For 6 arsenic-doped crystals, the gap between filled and empty levels, maximum atomic spin moment and distance to the site's neighbours listed here come from calculations with r2SCAN, carried out in the unnamed plane-wave code.

| crystal | crystal structure | defect | gap between filled and empty levels (eV) | max. spin moment of an atom (μB) | mean distance to neighbours (Å) |
|---|---|---|---|---|---|
| MnCN2 | R-3m | As-doped, cell of 32 atoms | 1.43 | 4.393 | 1.716 |
| Ga6Se5S | – | As-doped, sheet, cell of 36 atoms | 0.40 | 0.217 | 2.396 |
| Bi4Te3S3 | – | As-doped, sheet, cell of 20 atoms | 0.00 | 0.240 | 2.821 |
| ZnAg2GeSe4 | I-4 | As-doped, cell of 32 atoms | 0.17 | 0.258 | 2.479 |
| NaBiS2 | R-3m | As-doped, cell of 28 atoms | 0.00 | 0.237 | 2.931 |
| ZnS | P6_3mc | As-doped, cell of 48 atoms | 0.00 | 0.384 | 2.571 |

In most cases, the crystals with the larger distance to the site's neighbours turn out to be the ones with the smaller gap between filled and empty levels.